Calculated maximum zone-centre phonon frequency without LO shift, mean nearest-neighbour distance and minimum direct gap of crystals that contain scandium

We calculated the maximum zone-centre phonon frequency without LO shift, mean nearest-neighbour distance and minimum direct gap for 11 crystals that contain scandium with PBE in CP2K 2026.2. The results are given in the table.

| crystal | structure | max. phonon at Γ, no LO shift (cm⁻¹) | mean nearest-neighbour distance (Å) | minimum direct gap (eV) |
|---|---|---|---|---|
| SrLi3ScTe4 | P-43m | 336 | 2.8741 | 1.91 |
| LaSc2S4I | P4/mmm | 300 | 2.6161 | 0.61 |
| ScAlAsP | Pmm2 | 359 | 2.4767 | 1.31 |
| ScAlP2 | P3m1 | 384 | 2.4317 | 1.82 |
| ScInPN | P3m1 | 455 | 2.2900 | 0.94 |
| Li2ScInO4 | I-4m2 | 563 | 2.1487 | 3.02 |
| LuScO3 | R32 | 606 | 2.1392 | 4.37 |
| Y2ScAlN4 | P-42m | 594 | 2.0707 | 0.85 |
| ScAlCu2O4 | P-3m1 | 734 | 1.9149 | 2.33 |
| ScBN2 | R3m | 974 | 1.7103 | 2.63 |
| ScPO4 | I-4 | 1050 | 1.6174 | 5.26 |

When the crystals were compared by maximum zone-centre phonon frequency without LO shift and by minimum direct gap, a higher maximum zone-centre phonon frequency without LO shift was mostly matched by a larger minimum direct gap. For Y2ScAlN4 compared with SrLi3ScTe4, the tendency was reversed. The maximum zone-centre phonon frequency without LO shift was 594 cm⁻¹ against 336 cm⁻¹, while the minimum direct gap was 0.85 eV against 1.91 eV, so Y2ScAlN4 had the higher maximum zone-centre phonon frequency without LO shift and still the smaller minimum direct gap.